Crystals that contain arsenic: volume per atom and density

This screening covers 18 crystals that contain arsenic. For each crystal, the volume per atom and density were computed at the PBE level using VASP.

| crystal | volume per atom (Å³) | density (g/cm³) |
|---|---|---|
| PtAs (Fd-3m) | 17.0 | 13.2 |
| Co3As (Fm-3m) | 11.8 | 8.9 |
| Sn3As (Cu3Au type) | 25.6 | 7.0 |
| BiAsS (P4/mmm) | 27.2 | 6.4 |
| PbAs (zinc blende) | 36.7 | 6.4 |
| Ga2As5 (Cmmm) | 21.6 | 5.6 |
| AsSe4 (Cmmm) | 23.1 | 5.6 |
| As5S (F-43m) | 20.1 | 5.6 |
| In3Sb2As (P6_3mc) | 34.2 | 5.4 |
| As3Se2 (R-3c) | 23.9 | 5.3 |
| GaInAs2 (Ima2) | 26.7 | 5.2 |
| GaB3As4 (P-4m2) | 16.1 | 5.2 |
| GaAs (zinc blende) | 23.8 | 5.0 |
| Ga2As5 (P-3m1) | 25.0 | 4.9 |
| AlAs5 (P-6m2) | 23.5 | 4.7 |
| Al2InAs3 (Cm) | 25.4 | 4.3 |
| Al2As5 (C2/m) | 24.3 | 4.2 |
| Be2As (R-3m) | 13.3 | 3.9 |

No clear trend links the density to the volume per atom here. The density of a crystal follows from two quantities. These are the mean atomic mass and the volume per atom. Their ratio, in u per Å³, is converted to g/cm³ by a factor of 1.6605. Compare In3Sb2As and As3Se2. Their densities are 5.4 g/cm³ and 5.3 g/cm³, nearly equal. Their volumes per atom are 34.2 Å³ and 23.9 Å³, clearly different.

Densities obtained with PBE are usually slightly too low. The reason is that PBE gives volumes slightly larger than measured.